### Defect formation energy and outward shift of the neighbours for point defects in crystals that contain nitrogen

For 15 point defects in crystals that contain nitrogen, the table gives the defect formation energy and outward shift of the neighbours, as calculated with PBEsol in the unnamed code.

| crystal | crystal structure | defect | defect formation energy (eV) | mean outward shift of neighbours (Å) |
|---|---|---|---|---|
| HfN | rock salt | Hf vacancy, cell of 31 atoms | -1.16 | 0.05 |
| Ge3Sn3N8 | C2 | N vacancy (site 3 of 4), cell of 27 atoms | 1.79 | -0.09 |
| SiGe4SnN8 | R3m | N vacancy (next to 3 Ge and 1 Sn), cell of 27 atoms | 1.59 | -0.03 |
| ScInN2 | C2/m | Sc vacancy, cell of 31 atoms | 8.99 | 0.19 |
| Nb5CN4 | I4/m | Nb vacancy (next to 1 C and 5 N), cell of 29 atoms | 1.31 | -0.01 |
| ZrTi4N5 | C2/m | Ti vacancy (site 1 of 2), cell of 29 atoms | 3.37 | 0.08 |
| AlIn3N4 | P-43m | Al-on-In antisite, cell of 32 atoms | -2.60 | -0.21 |
| ZrHf3Nb4N8 | P-6m2 | Hf-on-Nb antisite (site 2 of 2), cell of 32 atoms | -1.07 | 0.03 |
| MgGa2GeN4 | I-4 | Ge vacancy, cell of 39 atoms | 9.08 | 0.36 |
| Al3InN4 | P3m1 | In vacancy, cell of 31 atoms | 5.57 | 0.06 |
| Hf5C2N3 | R-3m | Hf vacancy (next to 6 C), cell of 29 atoms | 8.14 | 0.10 |
| AlGa5P3N3 | P3m1 | Ga-on-Al antisite, cell of 48 atoms | 1.48 | 0.05 |
| Ga3InN4 | P6_3mc | Ga-on-In antisite, cell of 48 atoms | -1.19 | -0.15 |
| ScAlN2 | P4/mmm | Sc vacancy, cell of 31 atoms | 9.26 | 0.04 |
| Ta5NbN6 | Pm | Nb-on-Ta antisite (site 5 of 5), cell of 24 atoms | 0.03 | 0.01 |

In most cases, the crystal with the higher defect formation energy also has the larger outward shift of the neighbours. An exception: the defect formation energy of the N vacancy in Ge3Sn3N8 is higher than that of the Hf vacancy in HfN (1.79 eV against -1.16 eV), but its outward shift of the neighbours is smaller (-0.09 Å against 0.05 Å).

Range of the defect formation energy: from -2.60 eV for the Al-on-In antisite in AlIn3N4 to 9.26 eV for the Sc vacancy in ScAlN2. The defect formation energy of the Ge vacancy in MgGa2GeN4, 9.08 eV, is close to that of the Sc vacancy in ScAlN2, 9.26 eV. Their outward shifts of the neighbours, 0.36 Å and 0.04 Å, are not. Defect energies are given for neutral defects, with atoms exchanged with the pure elements.